Table of net spin moments per atom, calculated with r2SCAN in VASP, covering 15 crystals that contain oxygen. All crystal structures had first been relaxed with PBE+U. Unlike the other columns, the mean atomic mass follows from the formula alone.

```
crystal,structure,mean atomic mass (u),net moment per atom (μB)
Mn2PbO4,Ama2,54.44,1.14
Sr2FeB6O12,P-1,23.23,0.19
Li5FeNi4O10,R-3m,24.27,0.45
RbKMnO2,C2/c,42.30,0.00
K2NiGe2O6,C222_1,34.38,0.18
CrP2O7,P2_1,22.59,0.20
Ba5Mn2BiO10,I4/mmm,64.75,0.39
SrMn2P2O8,P-3,29.80,0.00
NaVMo2O8,C2/c,32.82,0.00
K5VFe2O6,I-42d,32.44,0.43
LaMnAlO5,P3_1,37.60,0.38
K2CoSiO4,Pc,28.65,0.38
Ba2CrSn2O8,P4bm,53.24,0.15
BaNiGeO4,P2_12_12_1,47.52,0.00
Ba2NiO3F,P4/nmm,57.19,0.14
```

The net spin moment per atom does not follow the mean atomic mass in any obvious way across these crystals.